**Results: effective electron mass, refractive index and band gap for crystals of three elements**

For 12 crystals of three elements I calculated the effective electron mass, refractive index and band gap with r2SCAN+D3(BJ)-ATM, using the unnamed plane-wave code. The results are in the table. Mean atomic mass is taken from the formula and is not an output of the runs.

```
crystal,structure,electron mass (mₑ),mean atomic mass (u),long-wavelength refractive index,band gap (eV)
ZnSiO3,R3c,0.35,28,1.93,4.638
LuGaO3,R-3c,0.40,59,2.06,4.713
Y3AlO6,R3,0.63,39,1.97,5.263
K3TaO8,I-42m,1.50,36,1.62,3.980
GaAlP2,P3m1,0.29,40,2.88,1.826
YAl3O6,R3,0.47,27,1.87,5.922
LiScO2,P6_3/mmc,0.60,21,1.86,4.381
K5CuSb2,R-3m,0.22,63,2.39,1.382
LaCuO2,P6_3/mmc,0.84,59,2.14,2.754
SrCa2As2,P-3m1,0.71,64,2.54,1.889
NbCu3S4,P-43m,1.20,51,2.50,1.823
NbCu3Se4,P-43m,1.05,75,2.67,1.526
```

On the whole, the mean atomic mass is higher where the refractive index is higher. One pair that does not fit is GaAlP2 (refractive index 2.88, mean atomic mass 40 u) and K5CuSb2 (refractive index 2.39, mean atomic mass 63 u). The refractive index of GaAlP2 is higher, and still its mean atomic mass is lower. The refractive index ranges from 1.62 for K3TaO8 to 2.88 for GaAlP2. Averaged over the 7 crystals that contain oxygen, the refractive index is 1.92. For the rest it is 2.60.